The table covers 12 crystals of space group P4/mmm that contain nitrogen. Their longitudinal speed of sound, formation energy, volume per atom and elastic constant C33 were obtained from calculations with PBEsol in VASP.

```
crystal    longitudinal speed of sound (km/s)  formation energy (eV/atom)  volume per atom (Å³)  C33 (GPa)
Sc2AlBN4                               10.087                     -0.8157                   9.6     372.09
Ga5InN6                                 7.170                     -0.0852                  10.0     323.93
ZrSiCN                                  8.845                     -0.4648                  11.0     338.17
ScInN2                                  7.378                     -0.9052                  11.9     310.55
TaPbNO2                                 5.796                     -1.6334                  13.2     400.59
Li5TiAs2N                               6.339                     -0.7542                  13.4     228.43
CaMg2PN                                 8.116                     -0.8868                  16.4     179.00
CaMg2AsN                                6.931                     -0.9125                  16.9     161.94
CaMg2SbN                                6.089                     -0.8381                  18.3     144.98
CaMg2BiN                                5.078                     -0.7572                  18.9     140.75
Na2AgN                                  4.460                      0.1922                  23.2     189.68
SrCa2SbN                                5.378                     -1.1001                  24.0     126.75
```

Across the table, the elastic constant C33 largely falls as the volume per atom rises. TaPbNO2 has a larger volume per atom than Ga5InN6, 13.2 Å³ against 10.0 Å³, but a higher elastic constant C33, 400.59 GPa against 323.93 GPa. This runs against the trend.

A further exception: Na2AgN has the larger volume per atom (23.2 Å³ against 16.9 Å³ for CaMg2AsN), yet its elastic constant C33 is higher (189.68 GPa against 161.94 GPa). With almost equal volumes per atom, 13.2 Å³ and 13.4 Å³, TaPbNO2 and Li5TiAs2N still differ clearly in elastic constant C33: 400.59 GPa against 228.43 GPa. TaPbNO2 marks the upper end of the elastic constant C33 range with 400.59 GPa, and SrCa2SbN the lower end with 126.75 GPa.